The table lists the volume per atom, elastic constant C11, elastic constant C44 and formation energy of 11 crystals that contain gallium, calculated with SevenNet-l3i5 in SevenNet.

\begin{tabular}{lrrrrr}
\hline
crystal & structure & volume per atom (Å³) & C11 (GPa) & C44 (GPa) & formation energy (eV/atom) \\
\hline
Sc3Al4GaO12 & R3 & 9.9 & 361.7 & 94.7 & -3.0145 \\
Al3Ga2N5 & R3m & 11.1 & 359.4 & 87.9 & -1.0631 \\
LuGaIn2O6 & R3 & 12.5 & 275.6 & 63.2 & -2.1202 \\
YSc2Ga2N5 & I-4m2 & 14.2 & 240.8 & 61.7 & -1.0952 \\
AlGaIn2N4 & P3m1 & 13.6 & 238.3 & 57.0 & -0.3641 \\
GaInBAs3 & P3m1 & 22.0 & 73.4 & 19.9 & 0.0528 \\
Sc2GaInS6 & R3 & 21.2 & 109.7 & 19.0 & -1.1683 \\
GaIn3Sb2P2 & R3m & 29.8 & 65.3 & 17.1 & -0.1076 \\
Ga2In2Sb3P & R3m & 30.5 & 61.1 & 15.9 & -0.1507 \\
SrZn2Ga2 & P4/nmm & 20.9 & 69.4 & 14.6 & -0.3644 \\
ScAlGaInSe6 & R3 & 23.7 & 89.7 & 14.1 & -0.7910 \\
\hline
\end{tabular}

In most of the table, where the formation energy is higher, the elastic constant C11 is lower. Compare Al3Ga2N5 (formation energy -1.0631 eV/atom, elastic constant C11 359.4 GPa) with Sc2GaInS6 (formation energy -1.1683 eV/atom, elastic constant C11 109.7 GPa). The formation energy is higher for Al3Ga2N5, but the elastic constant C11 is higher, contrary to the tendency. The mean formation energy is -1.5172 eV/atom for the 4 crystals that contain scandium and -0.5882 eV/atom for all others. The formation energy ranges from -3.0145 eV/atom for Sc3Al4GaO12 to 0.0528 eV/atom for GaInBAs3. Although the formation energy of AlGaIn2N4 (-0.3641 eV/atom) is close to that of SrZn2Ga2 (-0.3644 eV/atom), the elastic constant C11 of AlGaIn2N4 is 238.3 GPa, clearly different from the 69.4 GPa of SrZn2Ga2.